**Computed values of substitution energy and maximum gap near the Fermi level for chlorine-doped crystals that contain selenium**

Calculations with PBE in the unnamed plane-wave code yield the substitution energy and maximum gap near the Fermi level of 6 chlorine-doped crystals that contain selenium, which the table collects.

| crystal | crystal structure | defect | substitution energy (eV) | max. gap near the Fermi level (eV) |
|---|---|---|---|---|
| Zn3SeS2 | P3m1 | Cl-doped, cell of 48 atoms | 1.19 | 1.41 |
| GaCuSeS | Cc | Cl-doped, +0.75% biaxial strain in the (001) plane, cell of 32 atoms | 1.11 | 0.23 |
| Zn3CdSeS3 | Cm | Cl-doped, +1.6% biaxial strain in the (001) plane, cell of 32 atoms | 1.04 | 1.31 |
| Zn3CdTe2SeS | Cm | Cl-doped, cell of 32 atoms | 0.70 | 0.75 |
| NaLaSeO | R3m | Cl-doped, cell of 52 atoms | 0.17 | 1.96 |
| PbSe | rock salt | Cl-doped, cell of 32 atoms | −0.26 | 0.23 |

With 1.19 eV, Cl-doped Zn3SeS2 has the highest substitution energy of all, while the substitution energy of Cl-doped PbSe, −0.26 eV, is the lowest in the table. No tendency connects the substitution energy with the maximum gap near the Fermi level among these crystals. Energies of the neutral defects are referred to the pure elements, with which the atoms are exchanged.